Comparison of density and volume per atom across crystals of space group P6_3/mmc that contain sulfur

Calculations with PBE in VASP 6.6.1 were carried out for 14 crystals of space group P6_3/mmc that contain sulfur, and the resulting density and volume per atom are tabulated below. The mean atomic mass is included for reference. It is fixed by the formula and does not come from the calculations.

```
crystal  density (g/cm³)  mean atomic mass (u)  volume per atom (Å³)
SiBiS              6.990                  89.7                  21.3
ZnCd2S             6.095                  80.6                  21.9
BiS3               6.210                  76.3                  20.4
CdS                4.813                  72.2                  24.9
Ti2SnS             5.711                  61.6                  17.9
Ti2SeS             5.196                  51.7                  16.5
NaSnS3             3.111                  47.6                  25.4
InBS2              4.700                  47.4                  16.8
Sc3S               3.615                  41.7                  19.2
GaS3               3.658                  41.5                  18.8
LiPS3              2.324                  26.8                  19.2
BeS                1.924                  20.5                  17.7
Be2S               2.010                  16.7                  13.8
Li3SF              1.993                  14.4                  12.0
```

- The highest density in the table is found for SiBiS, at 6.990 g/cm³, and the lowest density for BeS, at 1.924 g/cm³.
- A tendency can be seen in the table: where the density is higher, the mean atomic mass is usually higher too.
- If GaS3 is compared with NaSnS3, the tendency is seen to be reversed. The density of GaS3 (3.658 g/cm³) is higher than that of NaSnS3 (3.111 g/cm³), whereas its mean atomic mass (41.5 u) is lower than that of NaSnS3 (47.6 u).
- That NaSnS3 is less dense than GaS3 follows from the volumes per atom, 25.4 Å³ and 18.8 Å³. The larger volume of NaSnS3 outweighs the effect of its heavier atoms.

PBE usually gives volumes slightly larger than measured, and so densities slightly too low.